For 10 films that contain cadmium, band gap and surface energy were computed at the LDA level using GPAW and are summarized in the table.

| crystal | crystal structure | film | band gap (eV) | surface energy (J/m²) |
|---|---|---|---|---|
| ZnCd2Te2S(010) | Imm2 | 4.3 Å | 1.189 | 0.4 |
| Zn2CdTe3(11-20) | P3m1 | 8.7 Å | 1.625 | 0.4 |
| Cd2SeS(110) | P4/mmm | 10.9 Å | 0.000 | 0.4 |
| ZnCdHgS3(010) | Imm2 | 4.0 Å | 1.645 | 0.4 |
| Mg3Cd(111) | Cu3Au type | 7.5 Å | 0.000 | 0.7 |
| InCdAg(110) | Fmmm | 4.7 Å | 0.000 | 0.8 |
| CdO(001) | rock salt | 11.6 Å | 0.000 | 0.8 |
| LiCd(001) | Fd-3m | 11.3 Å | 0.000 | 0.9 |
| Mg4CdO5(010) | Immm | 6.5 Å | 2.279 | 1.0 |
| ZnCdO2(11-20) | R3m | 5.0 Å | 1.016 | 1.0 |

Crystals that contain zinc (4 in total) show a mean band gap of 1.369 eV, compared with 0.380 eV for the others. Within this table, band gap does not follow surface energy in any evident way.